## Data on films that contain tin: ionisation energy, minimum direct gap and electron affinity

Calculations with PBE0@PBE in GPAW 26.7.0 provided the ionisation energy, minimum direct gap and electron affinity for the 15 films that contain tin in the following table. All calculations use structures relaxed beforehand with PBE.

| crystal | crystal structure | film | ionisation energy (eV) | minimum direct gap (eV) | electron affinity (eV) |
|---|---|---|---|---|---|
| SnPbSeS(11-20) | R3m | 4.3 Å | 5.49 | 2.8 | 2.86 |
| SiSnC2(11-20) | P3m1 | 6.7 Å | 5.85 | 2.2 | 3.72 |
| Cs2SnI6(111) | Fm-3m | 13.9 Å | 6.81 | 1.9 | 4.87 |
| Tl2CdSnTe4(100) | I-42m | 13.0 Å | 6.05 | 2.0 | 4.08 |
| SnF2(001) | P4_12_12 | 15.0 Å | 6.86 | 5.2 | 2.17 |
| CdSn2O3(100) | C2/m | 4.6 Å | 5.36 | 2.5 | 2.92 |
| SnPb2SeS2(010) | Cm | 4.3 Å | 5.48 | 2.9 | 2.74 |
| K2Sn2SbAs(11-20) | P3m1 | 8.7 Å | 3.13 | 1.7 | 1.40 |
| Sn3S2O4(100) | – | 7 Å, S at the surface | 7.09 | 1.8 | 5.32 |
| SnPbSe2(100) | P4/nmm | 8.7 Å | 5.08 | 2.0 | 3.17 |
| SnS2(110) | I-42d | 8.7 Å | 7.75 | 3.4 | 4.40 |
| GeSnO4(010) | P2_1/c | 9.4 Å | 9.79 | 3.8 | 6.01 |
| HfSnO4(110) | I4_1/amd | 9.6 Å | 8.83 | 4.3 | 4.54 |
| HfSnS4(110) | I4_1/a | 8.8 Å | 6.92 | 2.4 | 4.50 |
| SnPbTeSe(11-20) | R3m | 4.5 Å | 5.42 | 2.4 | 3.06 |

The electron affinity ranges from 1.40 eV for K2Sn2SbAs(11-20) to 6.01 eV for GeSnO4(010). Crystals with a higher ionisation energy mostly have a larger electron affinity as well. Compared with SnPbSe2(100), SnF2(001) has the higher ionisation energy (6.86 eV against 5.08 eV), but its electron affinity, 2.17 eV, is smaller than the 3.17 eV of SnPbSe2(100). An exception of the same kind is SnS2(110) compared with Cs2SnI6(111). Here SnS2(110) has the higher ionisation energy (7.75 eV against 6.81 eV for Cs2SnI6(111)), and its electron affinity is nevertheless smaller (4.40 eV against 4.87 eV).